### Change in volume per atom, density of states near the Fermi level and substitution energy for a set of tantalum-doped crystals

Using r2SCAN in the unnamed plane-wave code, we obtained the change in volume per atom, density of states near the Fermi level and substitution energy of 7 tantalum-doped crystals. The table shows them.

| crystal | crystal structure | defect | change in volume (%) | DOS within 0.4 eV of the Fermi level (states/eV per atom) | substitution energy (eV) |
|---|---|---|---|---|---|
| IrWO5 | Amm2 | Ta-doped, cell of 28 atoms | 0.7 | 0.2 | -2.6 |
| ZrAl3 | I4/mmm | Ta-doped, cell of 32 atoms | -1.3 | 0.3 | 1.1 |
| ThSc3As4 | Pm-3m | Ta-doped, cell of 32 atoms | -4.1 | 0.3 | 1.7 |
| Hf2CO | R-3m | Ta-doped, cell of 28 atoms | -0.6 | 0.3 | 1.4 |
| WMo7N8 | Pmm2 | Ta-doped, cell of 32 atoms | 0.5 | 0.4 | -1.3 |
| Ti2Cu | I4/mmm | Ta-doped, cell of 27 atoms | 0.4 | 0.7 | 0.4 |
| Ru | hcp | Ta-doped, cell of 36 atoms | 0.9 | 0.8 | -0.7 |

In most cases, a higher substitution energy goes with a smaller change in volume per atom. Compare Ta-doped Hf2CO with Ta-doped ZrAl3. The substitution energy of Ta-doped Hf2CO is higher, at 1.4 eV against 1.1 eV. But its change in volume per atom is larger, at -0.6 % against -1.3 %. Defect energies are for neutral defects, with atoms exchanged with the pure elements.